**Films with (010) faces that contain nitrogen: calculated mean nearest-neighbour distance, ionisation energy and band gap**

The table below lists the mean nearest-neighbour distance, ionisation energy and band gap of 19 films with (010) faces that contain nitrogen, calculated with r2SCAN in the unnamed code.

<table>
<tr><th>crystal</th><th>crystal structure</th><th>film</th><th>mean nearest-neighbour distance (Å)</th><th>ionisation energy (eV)</th><th>band gap (eV)</th></tr>
<tr><td>Y2ScGaN4(010)</td><td>Cm</td><td>6.5 Å</td><td>2.014</td><td>3.270</td><td>1.49</td></tr>
<tr><td>Sc3AlN4(010)</td><td>C2/m</td><td>7.8 Å</td><td>2.035</td><td>3.556</td><td>0.94</td></tr>
<tr><td>Sc4AlInN6(010)</td><td>C2/m</td><td>9.4 Å</td><td>2.066</td><td>3.625</td><td>1.34</td></tr>
<tr><td>YSc2In2N5(010)</td><td>Imm2</td><td>6.9 Å</td><td>2.271</td><td>4.006</td><td>1.21</td></tr>
<tr><td>Sc2InN3(010)</td><td>Immm</td><td>4.6 Å</td><td>2.192</td><td>4.198</td><td>1.87</td></tr>
<tr><td>YGaIn2N4(010)</td><td>Cm</td><td>5.4 Å</td><td>2.011</td><td>4.554</td><td>0.80</td></tr>
<tr><td>NaLi2Sc3N3Cl3(010)</td><td>Cm</td><td>10.0 Å</td><td>2.175</td><td>4.744</td><td>2.80</td></tr>
<tr><td>ScAlN2(010)</td><td>Pna2_1</td><td>13.7 Å</td><td>1.908</td><td>4.764</td><td>3.06</td></tr>
<tr><td>YSc3Al2In3N9(010)</td><td>–</td><td>7 Å, Al at the surface</td><td>2.151</td><td>4.797</td><td>1.20</td></tr>
<tr><td>ScAlIn2N4(010)</td><td>Cm</td><td>8.5 Å</td><td>1.968</td><td>4.957</td><td>1.48</td></tr>
<tr><td>AlGa2P2N(010)</td><td>–</td><td>12 Å, N at the surface</td><td>2.136</td><td>5.082</td><td>0.16</td></tr>
<tr><td>Al2GaIn3N6(010)</td><td>Cm</td><td>14.9 Å</td><td>1.934</td><td>5.236</td><td>1.06</td></tr>
<tr><td>AlBN2(010)</td><td>Pmc2_1</td><td>20.1 Å</td><td>1.657</td><td>5.384</td><td>2.54</td></tr>
<tr><td>Si2CN4(010)</td><td>P2_1/m</td><td>4.1 Å</td><td>1.511</td><td>5.722</td><td>1.14</td></tr>
<tr><td>SiGeSnN4(010)</td><td>P2_1/m</td><td>7.9 Å</td><td>1.771</td><td>5.857</td><td>0.47</td></tr>
<tr><td>AlGa3P2N2(010)</td><td>Cm</td><td>3.5 Å</td><td>1.947</td><td>5.999</td><td>2.85</td></tr>
<tr><td>CsCN(010)</td><td>Amm2</td><td>11.5 Å</td><td>1.869</td><td>6.008</td><td>4.93</td></tr>
<tr><td>AlGa4InN6(010)</td><td>Cm</td><td>14.7 Å</td><td>1.913</td><td>6.202</td><td>2.10</td></tr>
<tr><td>Si2N2O(010)</td><td>Cmc2_1</td><td>8.3 Å</td><td>1.640</td><td>6.750</td><td>3.57</td></tr>
</table>

Of all entries, YSc2In2N5(010) has the largest mean nearest-neighbour distance at 2.271 Å, while Si2CN4(010) has the smallest at 1.511 Å. Mean nearest-neighbour distance and ionisation energy tend to move in opposite directions here, with some exceptions. One exception: NaLi2Sc3N3Cl3(010) has the larger mean nearest-neighbour distance (2.175 Å against 2.014 Å for Y2ScGaN4(010)), yet its ionisation energy (4.744 eV) is higher than that of Y2ScGaN4(010) (3.270 eV). With a mean nearest-neighbour distance of 1.908 Å for ScAlN2(010) and 1.913 Å for AlGa4InN6(010), the two are close in mean nearest-neighbour distance. Their ionisation energies, 4.764 eV and 6.202 eV, are not.